Here we collect the maximum atomic spin moment and gap between filled and empty levels of 15 point defects in crystals that contain sulfur. Every value was calculated with r2SCAN+rVV10, using the unnamed plane-wave code. Before these calculations, all structures were relaxed with r2SCAN.

| crystal | crystal structure | defect | max. spin moment of an atom (μB) | gap between filled and empty levels (eV) |
|---|---|---|---|---|
| Zn2CdHgS4 | P3m1 | Mn-doped, cell of 32 atoms | 4.2 | 1.111 |
| RuS2 | Pnnm | Co-doped, cell of 24 atoms | 1.1 | 0.000 |
| GeS2 | Fdd2 | Br-doped, cell of 36 atoms | 0.2 | 0.905 |
| CdS | wurtzite | Au-doped, cell of 36 atoms | 0.2 | 0.000 |
| InBi2SbTe4S2 | – | Mg-doped, sheet, cell of 20 atoms | 0.1 | 0.000 |
| ZnCu2GeS4 | I-42m | 5% Cl | 0.2 | 0.322 |
| GeSn2Se5S | – | Sb-doped, sheet, cell of 27 atoms | 0.1 | 0.000 |
| TaCr3Ag2S8 | R-3m | Cr-on-Ag antisite, cell of 28 atoms | 3.6 | 0.000 |
| In2S3 | R-3c | Ti-doped, cell of 40 atoms | 0.7 | 0.000 |
| Ga2Ag2TeS3 | C2 | Pb-doped, cell of 32 atoms | 0.2 | 0.085 |
| Sc2S3 | Fddd | Ti-doped, cell of 40 atoms | 0.7 | 0.139 |
| Na2SO4 | Fddd | N-doped, cell of 28 atoms | 0.5 | 1.508 |
| Ag2SO3 | P2_1/c | Sb-doped, cell of 48 atoms | 0.2 | 0.062 |
| NaCrS2 | R-3m | S vacancy, cell of 27 atoms | 2.8 | 0.313 |
| Zn2SeS | P3m1 | Fe-doped, cell of 32 atoms | 3.4 | 0.000 |

Knowing the gap between filled and empty levels of a crystal here tells you little about its maximum atomic spin moment.